The table lists density of states near the Fermi level and mean nearest-neighbour distance for 10 sheets that contain selenium, all calculated at the PBEsol level with SIESTA.

| crystal | DOS within 0.2 eV of the Fermi level (states/eV per atom) | mean nearest-neighbour distance (Å) |
|---|---|---|
| SnTeSe | 0.7 | 2.8902 |
| SrHfSe6 | 0.4 | 2.7974 |
| NbAlTe2Se2 | 0.3 | 2.6345 |
| TaAlTe2Se2 | 0.3 | 2.6296 |
| NbSnSe4 | 0.5 | 2.6273 |
| TaSnSe4 | 0.4 | 2.6193 |
| ZrHfTiSe6 | 0.2 | 2.6113 |
| ReTeSe | 1.1 | 2.5868 |
| VAlTe2Se2 | 0.5 | 2.5656 |
| VSnSe4 | 0.5 | 2.5500 |

The density of states near the Fermi level ranges from 0.2 states/eV per atom for ZrHfTiSe6 to 1.1 states/eV per atom for ReTeSe. Here the mean nearest-neighbour distance gives no useful hint about the density of states near the Fermi level.